Crystals of space group P-4 that contain oxygen: band gap and effective electron mass

The table lists band gap and effective electron mass for 10 crystals of space group P-4 that contain oxygen. All values were calculated with PBEsol in VASP.

```
crystal,band gap (eV),electron mass (mₑ)
Ta3VO10,2.06,0.64
Si3SnO8,3.87,0.77
SrCa3Hf2Sn2O12,4.16,0.39
SrCa3Ti2Pb2O12,1.70,0.41
La2Y2ScAl3O12,3.48,0.71
MgZn8SnO10,0.70,0.43
Si3GeO8,5.15,0.60
Sr3CaHf2Sn2O12,4.11,0.38
TaNb2BiO10,0.52,0.43
LaSc2Al2Bi3O12,1.89,0.39
```

The effective electron mass and the band gap show no clear relation in this table.

These are calculated crystals. Some have not been made and exist only on paper. The calculations do not show which can be.